This table covers 9 crystals that contain aluminium. It shows density and band gap. Each value is an optB88-vdW result from SIESTA 5.4.2.

```json
[
  {"crystal": "TaAl2Ni", "structure": "I4/mmm", "density (g/cm³)": 8.13, "band gap (eV)": 0.000},
  {"crystal": "AlIn3N4", "structure": "Cm", "density (g/cm³)": 5.99, "band gap (eV)": 0.320},
  {"crystal": "ScAlInN3", "structure": "P3m1", "density (g/cm³)": 5.69, "band gap (eV)": 1.677},
  {"crystal": "Sr2NbAlO6", "structure": "P4/mmm", "density (g/cm³)": 5.29, "band gap (eV)": 0.334},
  {"crystal": "AlGa2Sb2As", "structure": "Imm2", "density (g/cm³)": 4.76, "band gap (eV)": 0.000},
  {"crystal": "Y3AlN4", "structure": "Cm", "density (g/cm³)": 4.56, "band gap (eV)": 1.819},
  {"crystal": "LaScAl2O6", "structure": "P-3m1", "density (g/cm³)": 4.54, "band gap (eV)": 3.525},
  {"crystal": "AlGa2P3", "structure": "P3m1", "density (g/cm³)": 3.37, "band gap (eV)": 1.367},
  {"crystal": "Al2BN3", "structure": "Cmc2_1", "density (g/cm³)": 3.29, "band gap (eV)": 4.853}
]
```

Crystals with a higher density mostly have a smaller band gap. The trend is not strict. Take ScAlInN3 and AlGa2Sb2As. ScAlInN3 has the higher density, 5.69 g/cm³ against 4.76 g/cm³. But its band gap is larger, 1.677 eV against 0.000 eV. Look also at Y3AlN4 and AlGa2P3. With 4.56 g/cm³, Y3AlN4 has the higher density of the two, while AlGa2P3 has 3.37 g/cm³. In band gap, though, Y3AlN4 comes out larger, with 1.819 eV against 1.367 eV for AlGa2P3. At the top of the range is TaAl2Ni, with the highest density: 8.13 g/cm³. At the bottom is Al2BN3, with 3.29 g/cm³.